## Point defects in crystals that contain nitrogen: outward shift of the neighbours, density of states near the Fermi level, maximum shift of a host atom and defect formation energy

Below are the outward shift of the neighbours, density of states near the Fermi level, maximum shift of a host atom and defect formation energy of 16 point defects in crystals that contain nitrogen. The values come from PBE calculations done in Quantum ESPRESSO, not from measurement.

| crystal | crystal structure | defect | mean outward shift of neighbours (Å) | DOS within 0.4 eV of the Fermi level (states/eV per atom) | max. shift of a host atom (Å) | defect formation energy (eV) |
|---|---|---|---|---|---|---|
| Ti2CN | R-3m | C-on-N antisite, cell of 28 atoms | -0.01 | 0.3 | 0.0 | 1.7 |
| TiNb2MoN4 | P3m1 | Mo-on-Nb antisite (site 2 of 2), cell of 32 atoms | -0.02 | 0.4 | 0.0 | 1.0 |
| Zr3CN2 | P-3m1 | N-on-C antisite, cell of 24 atoms | 0.01 | 0.3 | 0.0 | -1.6 |
| NbMoCN | P3m1 | Mo-on-Nb antisite, cell of 36 atoms | -0.03 | 0.4 | 0.0 | 1.0 |
| ZrHf3N4 | I4/mmm | N vacancy (next to 4 Hf and 2 Zr), cell of 31 atoms | 0.02 | 0.3 | 0.0 | 3.0 |
| Ti3NbN4 | P4/mmm | N vacancy (next to 4 Nb and 2 Ti), cell of 31 atoms | -0.02 | 0.4 | 0.0 | 1.4 |
| Ta2Nb2CN3 | P3m1 | N vacancy (site 1 of 3), cell of 31 atoms | -0.01 | 0.4 | 0.0 | 2.9 |
| ZrTi7N4 | Amm2 | N vacancy (site 1 of 3), cell of 23 atoms | 0.03 | 0.7 | 0.1 | 4.3 |
| Ti2AlN | P6_3/mmc | N vacancy, cell of 31 atoms | 0.06 | 0.6 | 0.1 | 4.5 |
| Hf5CN4 | R-3m | N vacancy (site 2 of 2), cell of 29 atoms | 0.05 | 0.3 | 0.1 | 3.1 |
| Ti3CN2 | P-3m1 | C vacancy, cell of 23 atoms | 0.08 | 0.4 | 0.1 | 1.1 |
| ZrTiVN3 | P3m1 | N vacancy (next to 3 V and 3 Zr), cell of 23 atoms | 0.06 | 0.5 | 0.1 | 1.8 |
| ZrTiNbN3 | I4mm | N vacancy (next to 1 Nb, 4 Ti and 1 Zr), −1% biaxial strain in the (001) plane, cell of 29 atoms | 0.09 | 0.4 | 0.1 | 2.3 |
| Hf2TiCN2 | P3m1 | Hf vacancy (next to 3 C and 3 N), cell of 23 atoms | 0.09 | 0.2 | 0.1 | 4.4 |
| Hf2Ti3C2N3 | R3m | Ti vacancy (site 3 of 3), cell of 39 atoms | 0.09 | 0.3 | 0.1 | 6.2 |
| TiNbCN | R3m | Nb vacancy, cell of 27 atoms | 0.04 | 0.3 | 0.1 | 3.3 |

Splitting the table helps here: 6 crystals contain niobium, with a mean outward shift of the neighbours of 0.01 Å, while the other crystals average 0.05 Å. In most cases, the crystal with the larger maximum shift of a host atom also has the larger outward shift of the neighbours.

The defects are neutral, and their energies are for atoms exchanged with the pure elements.